Calculated mean nearest-neighbour distance, formation energy and density of states near the Fermi level of crystals of space group P4mm

VASP was used with PBE to calculate the mean nearest-neighbour distance, formation energy and density of states near the Fermi level of the 14 crystals of space group P4mm tabulated below. Please note that the mean atomic mass is fixed by the formula alone and is not one of the calculated quantities.

```
crystal,mean atomic mass (u),mean nearest-neighbour distance (Å),formation energy (eV/atom),DOS within 0.2 eV of the Fermi level (states/eV per atom)
LaB5P,32,1.8887,-0.17,0.29
MgV2C2,30,2.0251,-0.01,0.56
CaV2C2,33,2.0827,-0.17,0.64
SrTiRuPbO6,54,2.1163,-2.06,0.37
ZrHfCo6B,70,2.2313,-0.35,0.68
FeCo2Ni,58,2.4754,-0.01,0.85
Al3NiIrRu,72,2.5535,-0.79,0.28
TiAlNiAg,60,2.5962,-0.29,0.80
NiAgRu2,92,2.6248,0.24,1.15
Al3AgPtRh,81,2.6459,-0.68,0.37
AlAgPtIr,131,2.6830,-0.22,0.66
Cd3CoAgRu3,101,2.7017,0.35,1.10
K2Mn2AsP,49,2.7166,-0.43,0.35
Ta4AsBr,146,2.7955,-0.20,0.68
```

Across the set, mean nearest-neighbour distance ranges from 1.8887 Å for LaB5P to 2.7955 Å for Ta4AsBr. On the whole, mean nearest-neighbour distance and mean atomic mass rise together: where the mean nearest-neighbour distance is larger, the mean atomic mass tends to be higher as well. One counter-example is K2Mn2AsP, whose mean nearest-neighbour distance of 2.7166 Å is larger than the 2.5535 Å of Al3NiIrRu. Even so, its mean atomic mass is lower, at 49 u compared with 72 u.